## Calculated volume per atom and density of crystals of space group P6_3/mmc

The table lists volume per atom and density for 11 crystals of space group P6_3/mmc, calculated with PBE in VASP. Mean atomic masses come directly from the formulas, not from the calculations.

```
crystal,mean atomic mass (u),volume per atom (Å³),density (g/cm³)
SiC2,17.37,8.4,3.43
MgO3,18.08,12.7,2.36
Li3SeF,23.76,13.2,2.99
Mg3Zn2O,36.61,16.7,3.64
La2OF2,66.36,19.1,5.75
BiS3,76.29,20.4,6.21
SiBiS,89.71,21.3,6.99
In2Te2O,100.17,24.5,6.78
AlSbSe3,77.13,27.5,4.66
CsTaSb2,139.34,32.1,7.21
La3N,107.68,34.6,5.17
```

CsTaSb2 shows the highest density here (7.21 g/cm³), while MgO3 shows the lowest (2.36 g/cm³). Where the mean atomic mass is higher, the density is usually higher too. This does not hold for AlSbSe3 and La2OF2. Although AlSbSe3 has the higher mean atomic mass (77.13 u against 66.36 u), its density of 4.66 g/cm³ is lower than the 5.75 g/cm³ of La2OF2. A larger volume per atom, 27.5 Å³ against 19.1 Å³, makes AlSbSe3 less dense than La2OF2, even though its atoms are heavier.